This memo collects calculated band gaps for 9 crystals that contain nitrogen. The calculations were run with HSE06 in the unnamed code. All calculations used structures that had been relaxed beforehand with r2SCAN+rVV10. The mean atomic mass in the table is not a result of the calculations. It follows directly from the formula.

```
crystal           band gap (eV)  mean atomic mass (u)
In2BrN (P-6m2)             0.00                  80.9
Al3B5P2N6 (P3m1)           0.55                  17.6
GaB2PN2 (Amm2)             1.61                  25.1
In2IN (P-6m2)              0.55                  92.6
BN (P-6m2)                 5.67                  12.4
Ga2IN (P-6m2)              0.00                  70.1
Ga3B5P2N6 (P3m1)           0.37                  25.6
BN (zinc blende)           5.80                  12.4
Al2IN (P-6m2)              0.00                  48.7
```

Averaged over the 5 crystals that contain boron, the band gap is 2.80 eV, compared with 0.14 eV for the rest. In most cases, a higher mean atomic mass goes together with a smaller band gap. One exception: In2IN has a higher mean atomic mass than Al2IN (92.6 u against 48.7 u), while the band gap of In2IN is larger (0.55 eV against 0.00 eV).